**Volume per atom and lattice thermal conductivity at 300 K for a set of crystals of three elements**

The table below lists the volume per atom and lattice thermal conductivity at 300 K of 12 crystals of three elements, calculated with PET-OMAD-S in UPET 0.3.1.

| crystal | structure | volume per atom (Å³) | lattice thermal conductivity at 300 K (W/(m K)) |
|---|---|---|---|
| CaCdF4 | P4/mmm | 13.17 | 3.6 |
| Cu3SbS4 | I-42m | 18.94 | 6.1 |
| InAgO2 | R-3m | 14.68 | 12.4 |
| VCu3Se4 | P-43m | 20.93 | 7.3 |
| ZnCd2Te3 | Imm2 | 32.03 | 5.4 |
| Ga3AlAs4 | I-42m | 22.79 | 25.1 |
| ZnBeSe2 | R3m | 19.60 | 22.6 |
| TiCoSb | half-Heusler | 16.41 | 18.4 |
| NbRhPb | half-Heusler | 19.99 | 10.1 |
| MgHg2Te3 | P3m1 | 34.20 | 0.8 |
| CdAs2O6 | P-31m | 11.33 | 9.6 |
| YNiSb | half-Heusler | 20.55 | 8.3 |

In this set, knowing the volume per atom of a crystal says little about its lattice thermal conductivity at 300 K.